Computed maximum atomic spin moment, density and degree of spin polarisation near the Fermi level of crystals of space group Pmmm

This memo covers 16 crystals of space group Pmmm. For each one the table gives maximum atomic spin moment, density and degree of spin polarisation near the Fermi level, as calculated with PBEsol in VASP 6.6.1.

| crystal | max. spin moment of an atom (μB) | density (g/cm³) | degree of spin polarisation (%) |
|---|---|---|---|
| MnInNiRh | 3.68 | 9.670 | 6.4 |
| MnFeNi3Pd3 | 3.68 | 10.043 | 38.6 |
| MnZnNiRh | 3.41 | 9.369 | 45.3 |
| CdFePb2O4 | 2.83 | 9.010 | 66.2 |
| Mn2FeNi5 | 2.83 | 8.835 | 22.2 |
| MgFePb2O4 | 2.67 | 8.259 | 65.9 |
| FeNi3 | 2.64 | 9.110 | 66.1 |
| ErZrC4 | 2.36 | 8.311 | 77.3 |
| ErHfC4 | 2.35 | 10.856 | 78.5 |
| Zr2HfCr | 2.24 | 8.921 | 17.1 |
| SrCaZrCrO6 | 1.85 | 4.964 | 100.0 |
| LiLaVAs2 | 1.84 | 6.045 | 22.6 |
| CoNiCu2 | 1.62 | 9.349 | 67.1 |
| MnCo2Pt | 1.47 | 13.232 | 3.5 |
| Ni3Pd | 0.70 | 10.175 | 78.7 |
| InNi3 | 0.26 | 9.603 | 29.4 |

We could not find any clear link between degree of spin polarisation near the Fermi level and density in these results. Averaged over the 3 crystals that contain zirconium, the density is 7.399 g/cm³. The others average 9.504 g/cm³.